**Crystals of space group Fdd2 that contain phosphorus compared by lattice parameter b, mean nearest-neighbour distance, formation energy and density**

I calculated the lattice parameter b, mean nearest-neighbour distance, formation energy and density for 6 crystals of space group Fdd2 that contain phosphorus with MACE-MPA-0, using MACE, and put the results in the table below.

| crystal | b (Å) | mean nearest-neighbour distance (Å) | formation energy (eV/atom) | density (g/cm³) |
|---|---|---|---|---|
| TiP2S6 | 10.9591 | 2.07 | −0.61 | 2.09 |
| ZrP2S6 | 11.3843 | 2.09 | −0.68 | 2.24 |
| RbPH2O4 | 10.8881 | 1.46 | −2.01 | 2.73 |
| HfP2S6 | 11.4514 | 2.09 | −0.70 | 2.80 |
| Sr3P4 | 17.3025 | 2.59 | −0.94 | 3.51 |
| TaNb2P3 | 14.0029 | 2.51 | −0.94 | 8.20 |

Going up in lattice parameter b, the mean nearest-neighbour distance mostly goes up as well: a larger lattice parameter b tends to come with a larger mean nearest-neighbour distance. Down one group of the periodic table, TiP2S6 10.9591 Å, ZrP2S6 11.3843 Å, HfP2S6 11.4514 Å, the lattice parameter b climbs at each step. The 3 crystals that contain sulfur have a mean lattice parameter b of 11.2649 Å. The rest come to 14.0645 Å.